Listed below are the net spin moment per atom, formation energy and band gap on the k-point mesh of 9 crystals that contain fluorine, as calculated using PBE+U and the VASP 6.6.1 code. Gaps under 0.1 eV are given as zero.

```
crystal	structure	net moment per atom (μB)	formation energy (eV/atom)	gap on the k-point mesh (eV)
MnCuF4	Cmmm	0.67	-2.387	0.0
GaTl2NiF7	Imma	0.00	-2.467	3.5
RbMnHgF6	Imma	0.00	-2.536	1.8
Li2FeCuF7	Imma	0.36	-2.550	0.0
NaFeCoF6	P4_2nm	0.22	-2.662	2.6
Rb3MnFe2F9	P4/mmm	0.33	-2.871	3.2
CsVOF3	Pbam	0.17	-2.996	2.7
LiVF4	P2_1/c	0.33	-3.232	2.5
CsTiMnF6	Imma	0.44	-3.340	0.0
```

The band gap on the k-point mesh tends to be smaller where the net spin moment per atom is larger, although the trend is not strict. One departure from the trend involves Rb3MnFe2F9 and RbMnHgF6: Rb3MnFe2F9 has the larger net spin moment per atom of the two (0.33 μB versus 0.00 μB) but the larger band gap on the k-point mesh (3.2 eV versus 1.8 eV).